Calculated data: maximum atomic spin moment and gap between filled and empty levels of 10 point defects in crystals that contain oxygen. Method: PBE0. Program: VASP 6.6.1. Relaxation of the structures was done earlier, with r2SCAN.

```
crystal    crystal structure                                      defect  max. spin moment of an atom (μB)  gap between filled and empty levels (eV)
Mg5ZnO6                 C2/m                   N-doped, cell of 24 atoms                              0.49                                       0.0
CaAs2O6                P-31m                  Sn-doped, cell of 27 atoms                              0.08                                       0.0
LiBiO3                   R3c                  Hf-doped, cell of 40 atoms                              0.22                                       0.0
Ca4As2O               I4/mmm                                      10% Sn                              0.29                                       1.1
SrTiO3      cubic perovskite                  Ir-doped, cell of 40 atoms                              0.67                                       1.6
GeSn3O8                 Immm  Sn vacancy (site 2 of 2), cell of 23 atoms                              0.73                                       1.9
TiO2                    Pbcn                                      25% Ga                              0.42                                       2.2
BaSnP2O8                C2/m                                      25% Si                              0.67                                       2.4
Ba6Ni5O15                R32                  Au-doped, cell of 26 atoms                              1.69                                       2.4
Cu2O                   Pn-3m                  Ni-doped, cell of 24 atoms                              0.76                                       2.5
```

The largest maximum atomic spin moment is that of Au-doped Ba6Ni5O15, at 1.69 μB. The smallest maximum atomic spin moment is that of Sn-doped CaAs2O6, at 0.08 μB. A larger gap between filled and empty levels mostly goes with a larger maximum atomic spin moment in this table. Compare Ca4As2O with 10% Sn with N-doped Mg5ZnO6. Ca4As2O with 10% Sn has the larger gap between filled and empty levels (1.1 eV against 0.0 eV), but its maximum atomic spin moment is smaller (0.29 μB against 0.49 μB).